Table of effective electron mass, effective hole mass and minimum direct gap for crystals that contain nitrogen

For 10 crystals that contain nitrogen, the effective electron mass, effective hole mass and minimum direct gap were computed with GLLB-SC using GPAW, and the results are collected in the following table. The crystal structures used here had previously been relaxed with PBEsol.

```
crystal              electron mass (mₑ)  hole mass (mₑ)  minimum direct gap (eV)
Ga3P2N (Cc)                        0.15             0.4                    1.973
Al2InBN4 (P-42m)                   0.28             0.6                    3.402
YScGaInN4 (P2/m)                   0.12             0.6                    0.935
GaAl3N4 (C2/m)                     0.31             0.6                    4.397
GaAl3N4 (P-43m)                    0.30             0.7                    5.448
HfSnN2 (Ima2)                      0.53             0.7                    2.723
AlB2N3 (I-4m2)                     0.45             0.9                    5.791
Sn2CN4 (Aea2)                      0.58             1.1                    3.487
Si3N4 (P31c)                       0.42             1.5                    7.423
Cs2LiIrC6N6 (Fm-3m)                1.55             2.4                    8.281
```

When the crystals are compared in pairs, the one with the larger effective hole mass usually also has the larger effective electron mass. A counterexample is Si3N4, whose effective hole mass (1.5 mₑ) is larger than that of HfSnN2 (0.7 mₑ) but whose effective electron mass (0.42 mₑ) is smaller than the value for HfSnN2 (0.53 mₑ). Of the crystals listed, Cs2LiIrC6N6 has the largest effective electron mass, 1.55 mₑ, and YScGaInN4 has the smallest effective electron mass, 0.12 mₑ.